**Films with (11-20) faces that contain nitrogen and their calculated density of states near the Fermi level, work function and mean nearest-neighbour distance**

For each of 11 films with (11-20) faces that contain nitrogen, the workflow calculated the density of states near the Fermi level, work function and mean nearest-neighbour distance with PBE, using GPAW. The results are collected in the following table.

| crystal | crystal structure | film | DOS within 0.2 eV of the Fermi level (states/eV per atom) | work function (eV) | mean nearest-neighbour distance (Å) |
|---|---|---|---|---|---|
| ZrMoN2(11-20) | P-6m2 | 7.3 Å | 0.4 | 2.82 | 2.057 |
| Zr2CN(11-20) | R-3m | 9.9 Å | 0.4 | 3.08 | 2.226 |
| AlWN2(11-20) | P3m1 | 7.5 Å | 0.2 | 3.62 | 1.893 |
| TaNbN2(11-20) | P-6m2 | 6.0 Å | 0.6 | 3.90 | 2.072 |
| NbN(11-20) | WC type | 7.4 Å | 0.6 | 4.04 | 2.144 |
| Cr2W3N5(11-20) | – | 7 Å, Cr at the surface | 0.4 | 4.05 | 2.098 |
| VN(11-20) | WC type | 5.5 Å | 0.8 | 4.05 | 1.966 |
| TaFeN2(11-20) | P-6m2 | 7.4 Å | 0.6 | 4.17 | 2.037 |
| Ta2W3N5(11-20) | – | 7 Å, Ta at the surface | 0.5 | 4.42 | 2.142 |
| WN(11-20) | – | 7 Å, W at the surface | 0.6 | 4.52 | 2.140 |
| ZnSnN2(11-20) | P-6m2 | 5.5 Å | 0.3 | 4.65 | 2.069 |

In this table, mean nearest-neighbour distance and density of states near the Fermi level show no clear relation to each other. Of the crystals in the table, Zr2CN(11-20) has the largest mean nearest-neighbour distance, at 2.226 Å, and AlWN2(11-20) the smallest mean nearest-neighbour distance, at 1.893 Å.